For 10 films with (110) faces, mean nearest-neighbour distance and surface energy were calculated with SevenNet-l3i5 using SevenNet 0.13.0 and are tabulated below.

```
crystal           crystal structure    film  mean nearest-neighbour distance (Å)  surface energy (J/m²)
MgZnCd2S2O2(110)               Amm2   5.2 Å                                 2.10                  0.643
AlPt(110)                 CsCl type   8.7 Å                                 2.60                  0.862
ZnO(110)                zinc blende   6.4 Å                                 1.93                  0.880
SiGeO4(110)                  C222_1  15.2 Å                                 1.65                  0.890
GdS(110)                  rock salt   3.9 Å                                 2.71                  1.052
MnNiSb(110)            half-Heusler   8.2 Å                                 2.55                  1.210
NiPtSi(110)            half-Heusler   7.8 Å                                 2.34                  1.301
TaC(110)                zinc blende   8.5 Å                                 2.05                  1.751
Ta3Mo3N4(110)                  P4mm   8.5 Å                                 2.09                  1.783
IrRu(110)                    P4/mmm   9.6 Å                                 2.70                  2.798
```

IrRu(110) has the highest surface energy (2.798 J/m²), MgZnCd2S2O2(110) the lowest surface energy (0.643 J/m²). Surface energy and mean nearest-neighbour distance show no clear relation in this table. The 3 crystals that contain oxygen have a mean surface energy of 0.804 J/m², the others one of 1.537 J/m².